The ionisation energy, minimum direct gap and electron affinity of films with (11-20) faces

Each of the 13 films with (11-20) faces below appears with its ionisation energy, minimum direct gap and electron affinity. The values come from calculations with SCAN in VASP. The structures we use had previously been relaxed with a different method, PBE.

| crystal | crystal structure | film | ionisation energy (eV) | minimum direct gap (eV) | electron affinity (eV) |
|---|---|---|---|---|---|
| ZnCdBrN(11-20) | R3m | 6.9 Å | 5.433 | 0.75 | 4.688 |
| AlInBiSb(11-20) | R3m | 9.2 Å | 4.685 | 0.82 | 3.957 |
| Al2In3As4P(11-20) | R3m | 8.4 Å | 5.357 | 1.42 | 3.933 |
| Al2InAs3(11-20) | P3m1 | 8.3 Å | 5.451 | 1.69 | 4.004 |
| Al2SbAs(11-20) | R3m | 4.2 Å | 5.604 | 2.10 | 3.697 |
| LaCuSO(11-20) | P-6m2 | 8.0 Å | 3.440 | 2.23 | 1.413 |
| ScGaN2(11-20) | P3m1 | 6.8 Å | 4.623 | 2.29 | 2.390 |
| AlN(11-20) | wurtzite | 4.7 Å | 5.594 | 2.44 | 3.149 |
| Mg4TeSe3(11-20) | R3m | 10.8 Å | 5.945 | 2.68 | 3.261 |
| MgZnSeS(11-20) | P3m1 | 4.1 Å | 6.613 | 3.55 | 3.066 |
| LaLu2AlO6(11-20) | – | 8 Å, Al at the surface | 7.051 | 4.18 | 2.869 |
| CsKBr2(11-20) | R-3m | 9.9 Å | 5.733 | 4.44 | 1.292 |
| BN(11-20) | wurtzite | 7.7 Å | 6.913 | 4.78 | 2.422 |

Crystals with a higher ionisation energy tend to have a larger minimum direct gap as well. Compare ZnCdBrN(11-20) with LaCuSO(11-20): the ionisation energy of ZnCdBrN(11-20), 5.433 eV, exceeds that of LaCuSO(11-20), 3.440 eV, yet the minimum direct gap of ZnCdBrN(11-20), 0.75 eV, is smaller than the 2.23 eV of LaCuSO(11-20). Of all entries, LaLu2AlO6(11-20) shows the highest ionisation energy (7.051 eV), while LaCuSO(11-20) shows the lowest (3.440 eV).